Here are 12 lead-doped crystals that contain sulfur with their distance to the site's neighbours and change in volume per atom. None of these numbers were measured. They come from PET-OMat-S+D3(BJ) calculations run in UPET.

| crystal | crystal structure | defect | mean distance to neighbours (Å) | change in volume (%) |
|---|---|---|---|---|
| Ga3InSe3S | P3m1 | Pb-doped, cell of 32 atoms | 2.6678 | 1.00 |
| Ga2S3 | Cc | Pb-doped, cell of 30 atoms | 2.7105 | 3.06 |
| LiCrS2 | C2/m | Pb-doped, cell of 32 atoms | 2.6337 | 4.81 |
| Sb2SeSI2 | Pmn2_1 | Pb-doped, cell of 24 atoms | 3.0450 | 0.49 |
| Al4SeS3 | P3m1 | Pb-doped, cell of 32 atoms | 2.9226 | 0.09 |
| GaInSeS | R3m | Pb-doped, cell of 28 atoms | 2.7175 | 1.13 |
| Ga2In2Te3S | P3m1 | Pb-doped, cell of 32 atoms | 2.9455 | 0.63 |
| GaInS3 | R3c | Pb-doped, cell of 40 atoms | 2.7725 | 3.46 |
| BaAu2SnS4 | C222_1 | Pb-doped, cell of 32 atoms | 2.5943 | 0.26 |
| GaIn3Se2S2 | P3m1 | Pb-doped, −3% biaxial strain in the (0001) plane, cell of 32 atoms | 3.0508 | 1.04 |
| GaInCu2S4 | I-4 | Pb-doped, cell of 32 atoms | 2.7606 | 4.78 |
| GaInS2 | R3m | Pb-doped, cell of 28 atoms | 2.9757 | 3.13 |

At the top for distance to the site's neighbours stands Pb-doped GaIn3Se2S2, with 3.0508 Å. At the bottom stands Pb-doped BaAu2SnS4, with 2.5943 Å. Does the change in volume per atom follow the distance to the site's neighbours here? Not in any clear way.